Listed here are 6 films with (100) faces with their band gap, mean nearest-neighbour distance and electron affinity, all calculated at the PBEsol level using GPAW.

| crystal | crystal structure | film | band gap (eV) | mean nearest-neighbour distance (Å) | electron affinity (eV) |
|---|---|---|---|---|---|
| BaSrF4(100) | P4/nmm | 4.2 Å | 5.879 | 2.4339 | 1.06 |
| MgGe3SnO8(100) | – | 10 Å, Sn at the surface | 3.348 | 1.9097 | 2.77 |
| AlInO3(100) | C2/m | 12.6 Å | 2.526 | 1.8543 | 4.20 |
| Zn5Te4Se(100) | Imm2 | 8.5 Å | 1.843 | 2.5134 | 3.43 |
| AlGa2Sb3(100) | Imm2 | 8.7 Å | 0.595 | 2.6429 | 4.08 |
| Ge2SnPb(100) | Pmn2_1 | 4.4 Å | 0.246 | 2.6564 | 4.22 |

The electron affinity generally runs against the band gap: where one is larger, the other is usually smaller. One exception is AlInO3(100), whose band gap of 2.526 eV is larger than the 1.843 eV of Zn5Te4Se(100), whilst its electron affinity, 4.20 eV, is larger than 3.43 eV. The largest band gap belongs to BaSrF4(100) (5.879 eV), the smallest band gap to Ge2SnPb(100) (0.246 eV).